## Calculated bulk modulus and Young's modulus for crystals that contain ruthenium

The values of bulk modulus and Young's modulus below were calculated, not measured. They cover 10 crystals that contain ruthenium and were obtained with PBEsol in VASP.

\begin{tabular}{lrrr}
\hline
crystal & structure & bulk modulus (GPa) & Young's modulus (GPa) \\
\hline
TiRu2Si & P4/mmm & 264.11 & 354 \\
RuOsSi2 & P4/mmm & 296.90 & 338 \\
Ta2NbRu3 & P4/mmm & 248.12 & 219 \\
In2Ru & Fddd & 133.73 & 143 \\
ZrAl2Ru & F-43m & 158.99 & 116 \\
PtRu & P4/mmm & 319.87 & 431 \\
NiRuSi2 & P2\_1 & 231.80 & 273 \\
AlRu & NiAs type & 205.38 & 189 \\
Ga2Ru & Fddd & 181.92 & 251 \\
LiRuP & P-62m & 155.86 & 199 \\
\hline
\end{tabular}

PtRu has the highest Young's modulus in the table, at 431 GPa. ZrAl2Ru has the lowest, at 116 GPa. Crystals with a higher bulk modulus mostly have a higher Young's modulus as well. RuOsSi2 and TiRu2Si go against the tendency. The bulk modulus is higher for RuOsSi2, at 296.90 GPa against 264.11 GPa. Its Young's modulus is still lower, at 338 GPa against 354 GPa.